**Calculated mean nearest-neighbour distance and surface energy: films that contain beryllium**

13 films that contain beryllium, mean nearest-neighbour distance and surface energy. All values calculated with PET-OMat-S in UPET.

| crystal | crystal structure | film | mean nearest-neighbour distance (Å) | surface energy (J/m²) |
|---|---|---|---|---|
| Be2B(111) | antifluorite | 13.2 Å | 1.9529 | 1.47 |
| BeS(110) | zinc blende | 12.1 Å | 2.0729 | 0.62 |
| BeAlB(110) | half-Heusler | 8.7 Å | 2.1102 | 1.93 |
| ZnBe3Se2S2(11-20) | R3m | 9.0 Å | 2.1501 | 0.28 |
| Zn2BeSeS2(11-20) | P3m1 | 7.5 Å | 2.2143 | 0.26 |
| Zn2BeTeS2(010) | Imm2 | 3.9 Å | 2.2338 | 0.26 |
| ZnBeTeS(010) | Cm | 9.7 Å | 2.2462 | 0.21 |
| YNbBe2Si2(11-20) | P-3m1 | 7.5 Å | 2.3654 | 1.60 |
| LiBeAs(100) | P4/nmm | 9.4 Å | 2.3722 | 0.61 |
| ZrBeSi(11-20) | P6_3/mmc | 7.4 Å | 2.3724 | 2.16 |
| BeAg2SnSe4(100) | I-4 | 14.7 Å | 2.3948 | 0.55 |
| YTaBe2Si2(11-20) | P-3m1 | 5.6 Å | 2.3961 | 1.63 |
| BeTe(11-20) | wurtzite | 14.0 Å | 2.4161 | 0.36 |

Mean nearest-neighbour distance: maximum 2.4161 Å (BeTe(11-20)), minimum 1.9529 Å (Be2B(111)). Mean nearest-neighbour distance and surface energy show no clear relation in this table. The mean nearest-neighbour distance of BeAg2SnSe4(100) (2.3948 Å) is close to that of YTaBe2Si2(11-20) (2.3961 Å). Their surface energies differ clearly: 0.55 J/m² against 1.63 J/m².